### Calculated gap between filled and empty levels and maximum atomic spin moment of point defects in crystals that contain tellurium

For each of 7 point defects in crystals that contain tellurium, the gap between filled and empty levels and maximum atomic spin moment were calculated with HSE06 using VASP 6.6.1 and are given in the table below. The geometries used here come from an earlier relaxation with PBE.

| crystal | crystal structure | defect | gap between filled and empty levels (eV) | max. spin moment of an atom (μB) |
|---|---|---|---|---|
| BaTe | rock salt | C interstitial, cell of 33 atoms | 1.9 | 0.72 |
| Bi2Te3 | – | Sb-doped, sheet, cell of 35 atoms | 0.3 | 0.21 |
| Pb3TeSe2 | C2/m | Ga-doped, cell of 30 atoms | 0.2 | 0.20 |
| MgZn3Te4 | P-43m | 8.33% Ga | 0.0 | 0.18 |
| KBiTe2 | R-3m | P-doped, −0.8% biaxial strain in the (0001) plane, cell of 28 atoms | 0.2 | 0.13 |
| Ga7Te10 | R32 | Ga vacancy (site 1 of 3), cell of 33 atoms | 0.1 | 0.10 |
| MgTe | wurtzite | I-doped, −0.5% biaxial strain in the (0001) plane, cell of 36 atoms | 0.0 | 0.01 |

Most crystals with a larger maximum atomic spin moment also show a larger gap between filled and empty levels. Compare MgZn3Te4 with 8.33% Ga and the Ga vacancy in Ga7Te10. The maximum atomic spin moment is 0.18 μB for MgZn3Te4 with 8.33% Ga and 0.10 μB for the Ga vacancy in Ga7Te10, and the gap between filled and empty levels is 0.0 eV for MgZn3Te4 with 8.33% Ga and 0.1 eV for the Ga vacancy in Ga7Te10. The crystal with the larger maximum atomic spin moment thus has the smaller gap between filled and empty levels, against the tendency.